The table below lists the substitution energy and maximum gap near the Fermi level of 12 point defects in crystals that contain indium. All values were calculated with PBEsol in Quantum ESPRESSO.

\begin{tabular}{lrrrr}
\hline
crystal & crystal structure & defect & substitution energy (eV) & max. gap near the Fermi level (eV) \\
\hline
Ga5InP6 & Pmm2 & Zn-doped, cell of 24 atoms & 0.88 & 1.129 \\
Sc2Al2InN5 & R3m & Zn-doped, cell of 40 atoms & 0.61 & 0.819 \\
BaInBO3F2 & P-62c & Be-doped, cell of 48 atoms & 3.38 & 3.485 \\
Sc3InN4 & P4/mmm & Pb-doped, cell of 32 atoms & 2.26 & 0.299 \\
Ga3InN4 & P3m1 & Sn-doped, cell of 32 atoms & 2.06 & 0.514 \\
Ga5InN6 & P3m1 & Hg-doped, cell of 36 atoms & 4.48 & 0.710 \\
Al2GaInO6 & P-3m1 & Sn-doped, cell of 40 atoms & 5.83 & 1.927 \\
Ga4In3P7 & Cm & Pb-doped, cell of 28 atoms & 1.58 & 0.538 \\
Sc3Ga2InN6 & Cm & Zn-doped, cell of 24 atoms & 1.74 & 1.389 \\
ScGaIn2O6 & R3 & Al-doped, cell of 40 atoms & -2.75 & 2.480 \\
CaIn2O4 & spinel & Sc-doped, cell of 28 atoms & -0.21 & 1.988 \\
YAlIn2N4 & Pm & Zn-doped, cell of 32 atoms & 4.49 & 0.923 \\
\hline
\end{tabular}

The crystal with the highest substitution energy is Sn-doped Al2GaInO6 (5.83 eV), and the one with the lowest substitution energy is Al-doped ScGaIn2O6 (-2.75 eV). It is natural to ask whether the substitution energy and the maximum gap near the Fermi level are linked. For the crystals in this table, there is no clear sign that they are. The 4 crystals that contain scandium have a mean substitution energy of 0.46 eV, while the rest have a mean of 2.81 eV. The defect energies below assume that atoms are exchanged with the pure elements. The defects themselves are neutral.